Table of mean nearest-neighbour distance, elastic constant C44 and density for crystals that contain gallium

Below are the mean nearest-neighbour distance, elastic constant C44 and density of 8 crystals that contain gallium. All values come from calculations with r2SCAN in the unnamed code.

| crystal | structure | mean nearest-neighbour distance (Å) | C44 (GPa) | density (g/cm³) |
|---|---|---|---|---|
| GaIn6P7 | R3 | 2.49 | 32 | 4.6 |
| Ga2In5Sb7 | R3m | 2.76 | 21 | 5.6 |
| Ga2In5N7 | R3m | 2.06 | 52 | 6.7 |
| GaIn6Sb7 | R3 | 2.77 | 21 | 5.6 |
| GaIn6As7 | R3 | 2.58 | 27 | 5.5 |
| Ga3AsN2 | I-4m2 | 2.07 | 90 | 5.9 |
| Zn2GaPN4 | I-4 | 1.79 | 156 | 5.6 |
| Ga2In5As7 | R3m | 2.56 | 28 | 5.5 |

Along the series GaIn6P7 32 GPa, GaIn6As7 27 GPa, GaIn6Sb7 21 GPa, where one element moves down its group, the elastic constant C44 falls at each step. On the whole, the elastic constant C44 and the mean nearest-neighbour distance move in opposite directions: where the elastic constant C44 is higher, the mean nearest-neighbour distance is mostly smaller. Compare Ga3AsN2 with Ga2In5N7: the elastic constant C44 is higher for Ga3AsN2 (90 GPa) than for Ga2In5N7 (52 GPa), while the mean nearest-neighbour distance of Ga3AsN2 (2.07 Å) is larger than that of Ga2In5N7 (2.06 Å). This is an exception to the tendency. A mean elastic constant C44 of 99 GPa is found for the 3 crystals that contain nitrogen, against 26 GPa for the remaining ones.